This table holds calculated distance to the site's neighbours and change in volume per atom for 20 point defects in crystals that contain phosphorus. The method is SevenNet-0, and the program is SevenNet.

| crystal | crystal structure | defect | mean distance to neighbours (Å) | change in volume (%) |
|---|---|---|---|---|
| SnP2O7 | P-1 | N-doped, cell of 40 atoms | 1.573 | 0.7 |
| LaYP2O8 | I-4m2 | 25% Ge | 1.768 | 3.7 |
| KNi2Sb2P2 | Immm | 25% Al | 2.355 | 4.2 |
| Ga2PN | P3m1 | 25% S, −4.5% biaxial strain in the (0001) plane | 2.355 | -0.3 |
| EuRu4P12 | Im-3 | Os-doped, cell of 34 atoms | 2.367 | 0.1 |
| ZnGeP2 | I-42d | Ga-doped, cell of 40 atoms | 2.380 | 0.2 |
| LaRu4P12 | Im-3 | Ir-doped, cell of 34 atoms | 2.389 | 0.3 |
| BP | wurtzite | Hg-doped, cell of 72 atoms | 2.424 | 2.0 |
| CdSiP2 | I-42d | 10% Zn | 2.440 | -1.1 |
| RuAsP | Pmn2_1 | Re-doped, cell of 24 atoms | 2.457 | 0.6 |
| AlInSbP | P-4m2 | Si-doped, cell of 32 atoms | 2.476 | 0.9 |
| AlGa2In2P5 | R3m | Mg-doped, cell of 30 atoms | 2.492 | -0.2 |
| Al4Ga2As5P | P3m1 | 12.5% Hg | 2.602 | 1.0 |
| MoP | WC type | Gd-doped, cell of 36 atoms | 2.627 | 2.0 |
| Ga2In4As3P3 | P3m1 | Se-doped, cell of 36 atoms | 2.681 | 0.7 |
| In2SbP | R3m | 12.5% Sn | 2.792 | 0.9 |
| In3AsP2 | I4/mmm | 16.7% Pb | 2.868 | 3.3 |
| Y2CdP2Br2 | R3m | 12.5% Se | 2.916 | -1.3 |
| Na3P | P6_3/mmc | Se-doped, cell of 24 atoms | 3.193 | 1.7 |
| KMgP | P4/nmm | Sr-doped, cell of 24 atoms | 3.569 | -0.5 |

Of all entries, KNi2Sb2P2 with 25% Al has the largest change in volume per atom (4.2 %) and Y2CdP2Br2 with 12.5% Se the smallest (-1.3 %). In this table, change in volume per atom and distance to the site's neighbours show no clear relation.